Selenium vacancies, calculated gap between filled and empty levels and outward shift of the neighbours

For 8 selenium vacancies, gap between filled and empty levels and outward shift of the neighbours were calculated with r2SCAN+D3(BJ) using VASP 6.6.1. The results are tabulated below.

```
crystal	crystal structure	defect	gap between filled and empty levels (eV)	mean outward shift of neighbours (Å)
HfSe2	CdI2 type	Se vacancy, cell of 26 atoms	0.000	0.3
GeSn2Se6	P-31m	Se vacancy, cell of 26 atoms	0.000	0.2
WMoSe2S2	P3m1	Se vacancy (site 3 of 4), cell of 35 atoms	0.071	0.0
SiSe2	Ibam	Se vacancy, cell of 35 atoms	2.026	-0.1
Mo4Te2Se3S3	Pm	Se vacancy (site 2 of 3), cell of 23 atoms	0.123	-0.1
WMoSe4	P-3m1	Se vacancy (site 2 of 4), cell of 35 atoms	0.792	-0.1
Sb2Se3	Pnma	Se vacancy (2-fold site), cell of 39 atoms	0.421	-0.2
In2TeSe	P3m1	Se vacancy (site 1 of 2), cell of 31 atoms	0.386	-0.2
```

A larger gap between filled and empty levels generally goes with a smaller outward shift of the neighbours in this set. One exception is the Se vacancy in SiSe2 compared with the Se vacancy in In2TeSe: its gap between filled and empty levels is larger (2.026 eV against 0.386 eV), but its outward shift of the neighbours is larger (-0.1 Å against -0.2 Å).